### Crystals of two elements: Young's modulus, elastic constant C11, Debye temperature and band gap

For 16 crystals of two elements, the Young's modulus, elastic constant C11, Debye temperature and band gap given here were computed with PBE+D3(BJ), using CP2K 2026.2.

```
crystal	structure	Young's modulus (GPa)	C11 (GPa)	elastic Debye temperature (K)	band gap (eV)
SnP	rock salt	112.58	180	330	0.0
SrAu2	P6/mmm	55.22	119	159	0.0
Ge3Pb	P3m1	64.23	75	220	0.0
LiPb	CsCl type	36.06	50	154	0.0
SrGa3	Cu3Au type	72.09	72	272	0.0
CdSe	rock salt	84.04	129	253	0.0
CdO	rock salt	126.99	202	343	0.0
Li3Ag	P6_3/mmc	40.51	51	285	0.0
Ba3Si2	P4_32_12	44.67	53	199	0.4
Cu2O	Pn-3m	15.25	132	133	0.4
CdSe	wurtzite	36.85	69	171	0.6
ZnO	zinc blende	101.90	160	377	0.7
AgBr	zinc blende	5.35	33	65	1.0
SnS2	Fd-3m	68.44	67	293	1.0
ZnTe	wurtzite	58.20	82	217	1.2
AlN	zinc blende	305.86	286	929	3.3
```

The Young's modulus and the Debye temperature move largely in step, and a higher Debye temperature is found mostly among the crystals whose Young's modulus is higher. Not every pair follows it, however. For Ge3Pb the Young's modulus is 64.23 GPa and for Li3Ag it is 40.51 GPa, so Ge3Pb has the higher Young's modulus, but its Debye temperature of 220 K is lower than the 285 K found for Li3Ag. CdSe (rock salt) is also an exception when set beside SnS2, because its Young's modulus of 84.04 GPa is higher than the 68.44 GPa of SnS2 while its Debye temperature of 253 K is lower than the 293 K of SnS2. Of the crystals in the table, AlN has the highest Debye temperature, at 929 K, and AgBr has the lowest, at 65 K.